Calculated change in volume per atom, substitution energy and distance to the site's neighbours of iron-doped crystals

We ran SevenNet-l3i5 calculations in SevenNet for 15 iron-doped crystals. The table shows the resulting change in volume per atom, substitution energy and distance to the site's neighbours.

| crystal | crystal structure | defect | change in volume (%) | substitution energy (eV) | mean distance to neighbours (Å) |
|---|---|---|---|---|---|
| In2BAs2P | I-4m2 | Fe-doped, cell of 30 atoms | 0.3 | -0.761 | 2.3468 |
| Co4Si3Ge | R3 | Fe-doped, cell of 32 atoms | 0.0 | 0.289 | 2.5745 |
| MnNi6Pt | Fm-3m | Fe-doped, cell of 32 atoms | -0.1 | -0.111 | 2.5293 |
| CoSi2 | R-3m | Fe-doped, −2.25% biaxial strain in the (111) plane, cell of 24 atoms | -0.1 | 0.035 | 2.3140 |
| Ni3Pt | Cu3Au type | Fe-doped, cell of 32 atoms | -0.2 | -0.200 | 2.5646 |
| NbCuPd6 | P4/mmm | Fe-doped, cell of 32 atoms | -0.2 | 0.245 | 2.7797 |
| Co2Ni3Si10 | Immm | Fe-doped, cell of 30 atoms | -0.6 | -0.505 | 2.3326 |
| TaAl3 | I4/mmm | Fe-doped, cell of 36 atoms | -0.7 | 1.034 | 2.7924 |
| OsMo3 | Pm-3n | Fe-doped, cell of 32 atoms | -0.7 | 0.084 | 2.7460 |
| Al2Ir | P4/mmm | Fe-doped, cell of 24 atoms | -1.0 | 0.955 | 2.6521 |
| Ti | hcp | Fe-doped, cell of 36 atoms | -1.1 | -0.201 | 2.7699 |
| MnS | R-3m | Fe-doped, cell of 28 atoms | -1.3 | 1.132 | 2.5121 |
| Sc3AlN | Pm-3m | Fe-doped, cell of 35 atoms | -1.4 | 2.003 | 3.0715 |
| TiMoN2 | P6_3/mmc | Fe-doped, cell of 32 atoms | -1.5 | 2.861 | 2.0956 |
| TiAl2 | I4_1/amd | Fe-doped, cell of 24 atoms | -1.5 | 0.579 | 2.7619 |

Crystals with a larger change in volume per atom mostly have a lower substitution energy. Fe-doped Co4Si3Ge and Fe-doped Ti break the trend. With 0.0 %, the change in volume per atom of Fe-doped Co4Si3Ge is larger than the -1.1 % of Fe-doped Ti. The substitution energy of Fe-doped Co4Si3Ge is higher, though: 0.289 eV against -0.201 eV.

The defects are neutral. Their energies are for atoms exchanged with the pure elements.